The table lists 12 point defects in crystals that contain gallium. For each, it gives the defect formation energy, outward shift of the neighbours and maximum shift of a host atom. All values were calculated with MACE-MPA-0 in MACE 0.3.16.

| crystal | crystal structure | defect | defect formation energy (eV) | mean outward shift of neighbours (Å) | max. shift of a host atom (Å) |
|---|---|---|---|---|---|
| MgGa2O4 | Imma | Ga-on-Mg antisite, cell of 28 atoms | 2.438 | -0.1 | 0.05 |
| V5Ga2C3 | R-3m | V vacancy (site 3 of 3), cell of 39 atoms | 3.366 | 0.0 | 0.06 |
| Ga3InSb4 | P-4m2 | Ga-on-In antisite, cell of 32 atoms | -0.085 | -0.1 | 0.13 |
| Al6Ga | C2/m | Ga vacancy, cell of 34 atoms | 0.515 | -0.1 | 0.16 |
| GaIn3P4 | R3m | Ga vacancy, cell of 31 atoms | 2.827 | -0.1 | 0.24 |
| ScGaS3 | – | Sc vacancy, sheet, cell of 34 atoms | 8.523 | 0.1 | 0.29 |
| AlGa5Sb6 | P3m1 | Ga vacancy (site 1 of 5), cell of 35 atoms | 1.463 | -0.3 | 0.29 |
| Al2GaAs2P | P3m1 | Ga vacancy, cell of 23 atoms | 3.089 | -0.2 | 0.29 |
| Al5GaAs6 | P3m1 | As vacancy (site 1 of 6), cell of 35 atoms | 3.540 | -0.3 | 0.34 |
| Ga2CS | P3m1 | Ga vacancy (3-fold site), +2% biaxial strain in the (0001) plane, cell of 35 atoms | 2.414 | 0.4 | 0.38 |
| AlGaPN | P3m1 | Al vacancy (next to 3 N), cell of 35 atoms | 3.727 | 0.8 | 0.79 |
| GaTe | – | Ga vacancy, sheet, cell of 35 atoms | 1.204 | 0.1 | 0.83 |

The Sc vacancy in ScGaS3 has the highest defect formation energy in the table, at 8.523 eV. The Ga-on-In antisite in Ga3InSb4 has the lowest, at -0.085 eV. In this set, the defect formation energy does not follow the maximum shift of a host atom in any clear way.

Each defect is neutral. The energies assume that atoms go to or come from the pure elements.